We calculated the density, formation energy and lattice parameter a of 9 crystals with the fluorite structure with PET-MAD-S 1.6, using UPET 0.3.1, and collected the results in the table below. The mean atomic mass in the table was obtained directly from the formula and not from the calculations.

```json
[
  {"crystal": "BeF2", "density (g/cm³)": 3.37, "formation energy (eV/atom)": -2.605, "a (Å)": 4.5243, "mean atomic mass (u)": 15.67},
  {"crystal": "MgF2", "density (g/cm³)": 3.48, "formation energy (eV/atom)": -3.699, "a (Å)": 4.9167, "mean atomic mass (u)": 20.77},
  {"crystal": "CaF2", "density (g/cm³)": 3.20, "formation energy (eV/atom)": -4.268, "a (Å)": 5.4514, "mean atomic mass (u)": 26.02},
  {"crystal": "CaSi2", "density (g/cm³)": 2.23, "formation energy (eV/atom)": 0.558, "a (Å)": 6.5934, "mean atomic mass (u)": 32.08},
  {"crystal": "TiSi2", "density (g/cm³)": 3.34, "formation energy (eV/atom)": 0.071, "a (Å)": 5.9133, "mean atomic mass (u)": 34.68},
  {"crystal": "SrF2", "density (g/cm³)": 4.29, "formation energy (eV/atom)": -4.276, "a (Å)": 5.7949, "mean atomic mass (u)": 41.87},
  {"crystal": "ZrS2", "density (g/cm³)": 4.24, "formation energy (eV/atom)": -1.521, "a (Å)": 6.2440, "mean atomic mass (u)": 51.78},
  {"crystal": "BaF2", "density (g/cm³)": 4.91, "formation energy (eV/atom)": -4.226, "a (Å)": 6.1899, "mean atomic mass (u)": 58.44},
  {"crystal": "LaI2", "density (g/cm³)": 5.49, "formation energy (eV/atom)": -1.680, "a (Å)": 7.8026, "mean atomic mass (u)": 130.90}
]
```

The extremes of the lattice parameter a were 7.8026 Å for LaI2 and 4.5243 Å for BeF2. A larger lattice parameter a was, as a rule, accompanied by a higher mean atomic mass.

Against this tendency, the lattice parameter a of CaSi2 (6.5934 Å) exceeded that of SrF2 (5.7949 Å), while the mean atomic mass of CaSi2, at 32.08 u, was lower than that of SrF2, at 41.87 u. Replacing one element by the next heavier member of its group increased the lattice parameter a at each step: BeF2 4.5243 Å, MgF2 4.9167 Å, CaF2 5.4514 Å, SrF2 5.7949 Å, BaF2 6.1899 Å. For the 5 crystals that contain fluorine, the mean lattice parameter a came to 5.3754 Å. For the remaining crystals it came to 6.6383 Å.